### Calculated formation energy and density of states near the Fermi level for crystals that contain palladium

Using VASP 6.6.1 and PBEsol, we determined the formation energy and density of states near the Fermi level of 16 crystals that contain palladium. The table summarizes these results.

```
crystal     structure  formation energy (eV/atom)  DOS within 0.2 eV of the Fermi level (states/eV per atom)
PdPt2        P6_3/mmc                        0.15                                                        1.8
Fe3Pd5             Pm                       −0.01                                                        0.8
Mn6PdRu         P-6m2                       −0.01                                                        1.1
FeNi4Pd2Pt       Pmm2                       −0.03                                                        1.1
Ag2Pd            C2/m                       −0.05                                                        0.3
HgPd3          I4/mmm                       −0.15                                                        0.9
Ag2PdSn         F-43m                       −0.20                                                        0.3
AgPdSn         I4/mmm                       −0.29                                                        0.3
MnPd2Sn       Heusler                       −0.39                                                        0.5
In2Pd3PCl         R3m                       −0.46                                                        0.4
Pd2SiGe          Pmma                       −0.50                                                        0.2
HfNi2PdGe2       P4mm                       −0.51                                                        1.0
Ti3Ga2Pd3B       Amm2                       −0.53                                                        0.7
PdSn             Pnma                       −0.57                                                        0.2
SrZrPd2As2        R3m                       −0.83                                                        0.1
AlPd        CsCl type                       −0.90                                                        0.3
```

- The calculations placed PdPt2 at the top of the range in density of states near the Fermi level, with 1.8 states/eV per atom, and SrZrPd2As2 at the bottom, with 0.1 states/eV per atom.
- In general, a higher formation energy went together with a higher density of states near the Fermi level, although not in every case.
- One deviation concerned Ag2Pd and HfNi2PdGe2. Although Ag2Pd had the higher formation energy, with −0.05 eV/atom against −0.51 eV/atom, its density of states near the Fermi level (0.3 states/eV per atom) was lower than that of HfNi2PdGe2 (1.0 states/eV per atom).